A table of lattice parameter a, elastic constant C11 and elastic constant C12 for crystals with the cubic Laves structure

In this example, SevenNet and SevenNet-0 were used to calculate the lattice parameter a, elastic constant C11 and elastic constant C12 for 11 crystals with the cubic Laves structure, and the results are collected in the table below.

```
crystal  a (Å)  C11 (GPa)  C12 (GPa)
NaBi2     9.40       28.7       24.9
GdCd2     8.41       61.6       34.7
ZrMn2     7.03      203.5      157.8
ThRh2     7.66      161.4      157.2
LaAl2     8.14       92.4       52.2
HfZn2     7.36      154.0       96.2
ZrV2      7.36      145.1      134.5
KSn2      9.22       40.5       26.0
ZrZn2     7.41      153.0       91.5
ThIr2     7.72      223.2      195.4
NaSb2     9.00       32.8       35.3
```

Among these crystals, ThIr2 has the highest elastic constant C12 (195.4 GPa). The lowest value, 24.9 GPa, is found for NaBi2. One trend stands out: when the elastic constant C11 is higher, the elastic constant C12 is in most cases higher too. Not every pair follows it. Compare GdCd2 and NaSb2: the elastic constant C11 of GdCd2 is 61.6 GPa, that of NaSb2 is 32.8 GPa, but for the elastic constant C12 we find 34.7 GPa for GdCd2 and 35.3 GPa for NaSb2, so the elastic constant C12 of GdCd2 is lower.